**Films that contain potassium compared by surface energy and mean nearest-neighbour distance**

This table summarises the surface energy and mean nearest-neighbour distance of 14 films that contain potassium. The values are not measured but were calculated with SevenNet-l3i5 in SevenNet.

| crystal | crystal structure | film | surface energy (J/m²) | mean nearest-neighbour distance (Å) |
|---|---|---|---|---|
| KAgBr2(10-10) | P-3m1 | 14.7 Å | 0.071 | 2.9628 |
| Cs3K2AgSb2(11-20) | R-3m | 9.3 Å | 0.119 | 3.3339 |
| K2PbPCl(100) | Cmmm | 9.8 Å | 0.126 | 3.0384 |
| K2Ba3Sr3(11-20) | R3m | 3.5 Å | 0.145 | 4.1089 |
| KAg3Se2(110) | C2/m | 12.7 Å | 0.195 | 2.6718 |
| KNaLi2Te2(110) | Pmma | 4.6 Å | 0.254 | 2.8309 |
| KTiS2(11-20) | R-3m | 7.3 Å | 0.255 | 2.5830 |
| K4HfCS6(010) | Imm2 | 5.7 Å | 0.256 | 2.3792 |
| K3BrCl2(001) | Immm | 20.7 Å | 0.263 | 3.1803 |
| KGdSeO(11-20) | R3m | 3.8 Å | 0.322 | 2.4798 |
| KZn2Ga2(100) | P4/nmm | 4.4 Å | 0.326 | 2.7375 |
| KNaF2(11-20) | R-3m | 7.0 Å | 0.409 | 2.3333 |
| KLaTi2O6(100) | I-42m | 11.1 Å | 0.720 | 2.0035 |
| KLaHf2O6(100) | I-42m | 8.5 Å | 1.023 | 2.1317 |

The table shows a broad inverse tendency: where the surface energy is higher, the mean nearest-neighbour distance is usually smaller. K3BrCl2(001) departs from this tendency. Its surface energy is higher than that of KAg3Se2(110) (0.263 J/m² against 0.195 J/m²), yet its mean nearest-neighbour distance is larger (3.1803 Å against 2.6718 Å).

A similar exception is presented by K2Ba3Sr3(11-20) and KAgBr2(10-10). Of the two, K2Ba3Sr3(11-20) has the higher surface energy (0.145 J/m² and 0.071 J/m², respectively), while its mean nearest-neighbour distance of 4.1089 Å is nonetheless larger than the value of 2.9628 Å obtained for KAgBr2(10-10). At the extremes of the table are K2Ba3Sr3(11-20), whose mean nearest-neighbour distance of 4.1089 Å is the largest mean nearest-neighbour distance listed, and KLaTi2O6(100), whose mean nearest-neighbour distance of 2.0035 Å is the smallest mean nearest-neighbour distance.